Nitrogen-doped crystals: density of states near the Fermi level, change in volume per atom and distance to the site's neighbours

This table gathers calculated density of states near the Fermi level, change in volume per atom and distance to the site's neighbours for 9 nitrogen-doped crystals. The calculations were done in tblite 0.8.0 with GFN1-xTB.

```
crystal    crystal structure                                                                defect  DOS within 0.4 eV of the Fermi level (states/eV per atom)  change in volume (%)  mean distance to neighbours (Å)
Si4PbC5                 P3m1                                             N-doped, cell of 30 atoms                                                       0.10                 -0.14                             1.97
TaW2MoS8               P-6m2                                             N-doped, cell of 36 atoms                                                       0.23                 -0.72                             1.99
Ti4O5                   I4/m                                             N-doped, cell of 36 atoms                                                       1.78                 -0.37                             2.02
SiC                     Pmm2    N-doped, +2.4% biaxial strain in the (010) plane, cell of 32 atoms                                                       0.23                  1.10                             1.76
Si3Ge2C                 P3m1  N-doped, +2.25% biaxial strain in the (0001) plane, cell of 24 atoms                                                       0.15                  0.30                             1.69
TiO                    Pm-3m                                             N-doped, cell of 24 atoms                                                       1.51                  0.04                             1.98
Ge                   diamond                                             N-doped, cell of 32 atoms                                                       0.13                 -2.60                             2.32
Si7Ge                   R-3m   N-doped, +0.8% biaxial strain in the (0001) plane, cell of 32 atoms                                                       0.64                 -2.51                             2.31
Si4GeSnC4               P3m1                                             N-doped, cell of 30 atoms                                                       0.12                 -0.42                             2.01
```

- The density of states near the Fermi level spans from 0.10 states/eV per atom for N-doped Si4PbC5 to 1.78 states/eV per atom for N-doped Ti4O5.
- Sorting by distance to the site's neighbours leaves the density of states near the Fermi level without a clear pattern.
- With distances to the site's neighbours of 1.97 Å and 1.98 Å, N-doped Si4PbC5 and N-doped TiO are nearly alike in this respect, yet the density of states near the Fermi level of N-doped Si4PbC5 is 0.10 states/eV per atom and that of N-doped TiO is 1.51 states/eV per atom.
- The 4 crystals that contain carbon have a mean density of states near the Fermi level of 0.15 states/eV per atom, the others one of 0.86 states/eV per atom.